## Band gap, longitudinal speed of sound and elastic constant C44 for a set of crystals that contain scandium

Here are the band gap, longitudinal speed of sound and elastic constant C44 I calculated for 11 crystals that contain scandium, using PBEsol as implemented in the unnamed code.

```json
[
  {"crystal": "ScSe", "structure": "rock salt", "band gap (eV)": 0.000, "longitudinal speed of sound (km/s)": 5.343, "C44 (GPa)": 23.30},
  {"crystal": "ScS", "structure": "rock salt", "band gap (eV)": 0.000, "longitudinal speed of sound (km/s)": 7.096, "C44 (GPa)": 34.78},
  {"crystal": "ScAgS2", "structure": "P-42_1m", "band gap (eV)": 0.710, "longitudinal speed of sound (km/s)": 5.173, "C44 (GPa)": 43.43},
  {"crystal": "ScInCu", "structure": "P6_3/mmc", "band gap (eV)": 0.000, "longitudinal speed of sound (km/s)": 4.707, "C44 (GPa)": 49.79},
  {"crystal": "ScCdGe", "structure": "P6_3mc", "band gap (eV)": 0.000, "longitudinal speed of sound (km/s)": 4.280, "C44 (GPa)": 51.32},
  {"crystal": "ScTaMnCo", "structure": "P4mm", "band gap (eV)": 0.000, "longitudinal speed of sound (km/s)": 5.297, "C44 (GPa)": 58.44},
  {"crystal": "Sr2ScNbO6", "structure": "P4/mmm", "band gap (eV)": 0.826, "longitudinal speed of sound (km/s)": 7.381, "C44 (GPa)": 64.98},
  {"crystal": "Sc6Al2O", "structure": "Fm-3m", "band gap (eV)": 0.000, "longitudinal speed of sound (km/s)": 6.782, "C44 (GPa)": 65.72},
  {"crystal": "ScGaO3", "structure": "R32", "band gap (eV)": 3.879, "longitudinal speed of sound (km/s)": 7.844, "C44 (GPa)": 78.25},
  {"crystal": "Sc2ZnO4", "structure": "spinel", "band gap (eV)": 3.013, "longitudinal speed of sound (km/s)": 7.724, "C44 (GPa)": 91.12},
  {"crystal": "ScN", "structure": "rock salt", "band gap (eV)": 0.000, "longitudinal speed of sound (km/s)": 9.970, "C44 (GPa)": 171.09}
]
```

ScN comes out with the highest longitudinal speed of sound in the table (9.970 km/s), and ScCdGe with the lowest longitudinal speed of sound (4.280 km/s). The longitudinal speed of sound follows the elastic constant C44 fairly well, in the sense that crystals whose elastic constant C44 is higher mostly have a higher longitudinal speed of sound too. Not every pair fits, though. ScCdGe has an elastic constant C44 of 51.32 GPa and ScSe one of 23.30 GPa, so ScCdGe is the one with the higher elastic constant C44, and still its longitudinal speed of sound of 4.280 km/s is lower than the 5.343 km/s of ScSe.